Calculated maximum zone-centre phonon frequency without LO shift and bulk modulus of crystals of space group P2/m that contain copper

The table below lists the maximum zone-centre phonon frequency without LO shift and bulk modulus of 7 crystals of space group P2/m that contain copper, all calculated with SevenNet-0 in SevenNet 0.13.0.

| crystal | max. phonon at Γ, no LO shift (cm⁻¹) | bulk modulus (GPa) |
|---|---|---|
| Ni3Cu5 | 257 | 158 |
| Ca3CdCu2O6 | 757 | 106 |
| AlGaCu2O4 | 683 | 163 |
| Co3Cu5 | 247 | 164 |
| CoCu | 250 | 164 |
| MnCu5 | 259 | 108 |
| Al3Cu5 | 326 | 133 |

AlGaCu2O4 and CoCu have nearly the same bulk modulus, 163 GPa and 164 GPa, but clearly different values of the maximum zone-centre phonon frequency without LO shift, 683 cm⁻¹ and 250 cm⁻¹. In general, a higher bulk modulus goes along with a lower maximum zone-centre phonon frequency without LO shift in this set. This is not without exceptions. AlGaCu2O4, whose bulk modulus of 163 GPa is higher than that of MnCu5 (108 GPa), has a maximum zone-centre phonon frequency without LO shift of 683 cm⁻¹, which is higher than the 259 cm⁻¹ of MnCu5.